# Calculated band gaps for crystals that contain oxygen

Calculated band gaps for 10 crystals that contain oxygen are tabulated here. Method: rVV10, program: VASP. Relaxation was done separately, with PBE, ahead of these calculations. The atomic mass column is taken from the formula and was not calculated.

| crystal | structure | mean atomic mass (u) | band gap (eV) |
|---|---|---|---|
| TiRuO4 | Cmmm | 35.49 | 0.00 |
| AgAsO3 | C2/c | 46.16 | 0.65 |
| SrCePdO4 | I4mm | 56.88 | 0.00 |
| ZrTiO4 | Cmmm | 33.85 | 2.04 |
| TiO2 | P4_2/nmc | 26.62 | 2.49 |
| Ba2ZrTiO6 | Pmm2 | 50.97 | 2.33 |
| LuNbO4 | P-4m2 | 55.31 | 1.79 |
| SnO2 | P4_2/nmc | 50.24 | 0.76 |
| LiInO | P4/mmm | 45.92 | 0.00 |
| Sr2Ni2O5 | P4/mmm | 41.40 | 0.00 |

Mean band gap: 1.72 eV for the 4 crystals that contain titanium, 0.53 eV for the rest. No clear link between the band gap and the mean atomic mass is visible here.